The density of states near the Fermi level and formation energy of crystals of space group C2/m that contain silicon

Using PBEsol in GPAW, we obtain the density of states near the Fermi level and formation energy of 11 crystals of space group C2/m that contain silicon. The table below lists the results. We take the mean atomic mass directly from the formula rather than from the calculations.

```
crystal     DOS within 0.2 eV of the Fermi level (states/eV per atom)  mean atomic mass (u)  formation energy (eV/atom)
WMoSi4                                                          0.086                 65.36                     -0.5186
TaReSi2Pb2                                                      0.353                139.62                      0.4296
PdPtSi                                                          0.315                109.86                     -0.6975
CaZrMn4Si4                                                      0.539                 46.34                     -0.5284
Si3C2                                                           0.131                 21.66                      0.2984
Ti2WSi6                                                         0.392                 49.79                     -0.4823
VMnSi4                                                          0.351                 36.37                     -0.5032
TaMnSi2Pb2                                                      0.596                117.74                      0.3092
Pt2W3Si4                                                        0.478                117.11                     -0.1281
Si3Pb2                                                          0.096                 99.73                      0.3154
LuYNi4Si4                                                       0.612                 61.10                     -0.9011
```

The density of states near the Fermi level ranges from 0.086 states/eV per atom for WMoSi4 to 0.612 states/eV per atom for LuYNi4Si4. Comparing the density of states near the Fermi level with the formation energy, we see no consistent pattern in this table.